# Effective hole mass and minimum direct gap of crystals of three elements

The effective hole mass and minimum direct gap in this table come from r2SCAN+D4 calculations in the unnamed plane-wave code and cover 7 crystals of three elements. Structure relaxation was done earlier with PBE+D3(BJ), and I kept those structures here. The mean atomic mass is not a calculated result. It follows from the formula.

| crystal | hole mass (mₑ) | minimum direct gap (eV) | mean atomic mass (u) |
|---|---|---|---|
| CaMgCl4 (C2/m) | 1.298 | 5.8 | 34.36 |
| AsPS3 (P2_1/c) | 1.145 | 2.3 | 40.42 |
| Al6Se5S (Cm) | 0.485 | 1.9 | 49.07 |
| Ga6Se5S (Cm) | 0.302 | 1.4 | 70.44 |
| GaIn3Se4 (P3m1) | 0.212 | 0.7 | 91.26 |
| Bi4Te3S3 (C2/m) | 0.105 | 0.4 | 131.49 |
| Bi4Sb2Te9 (Cm) | 0.051 | 0.3 | 148.52 |

Ordering the table by mean atomic mass reverses its order by effective hole mass completely. Effective hole mass ranges from 0.051 mₑ for Bi4Sb2Te9 up to 1.298 mₑ for CaMgCl4.